This table covers 8 single layers. It shows the ionisation energy and band gap of each. The values were computed with HSE06, using VASP. All structures had been relaxed with r2SCAN+rVV10 before this step.

```
crystal     ionisation energy (eV)  band gap (eV)
SnO                           5.95           3.39
PbIF                          7.17           3.21
MnPS3                         6.28           1.96
Hf2TiS6                       6.75           1.59
WTe2                          5.01           1.46
PbBi2Te4                      5.73           1.44
GeBi2Te4                      5.49           1.40
Bi4Sb2Te8S                    5.50           1.14
```

- Crystals with a higher ionisation energy mostly have a larger band gap as well. This is a tendency, not a strict rule.
- An exception: Hf2TiS6 has an ionisation energy of 6.75 eV, above the 5.95 eV of SnO. Its band gap, 1.59 eV, is smaller than the 3.39 eV of SnO.
- Bi4Sb2Te8S and WTe2 likewise go against the tendency. The ionisation energy of Bi4Sb2Te8S (5.50 eV) is higher than that of WTe2 (5.01 eV). Even so, the band gap of Bi4Sb2Te8S (1.14 eV) is smaller than that of WTe2 (1.46 eV).
- 4 crystals contain tellurium. Their mean band gap is 1.36 eV. The mean for the others is 2.54 eV.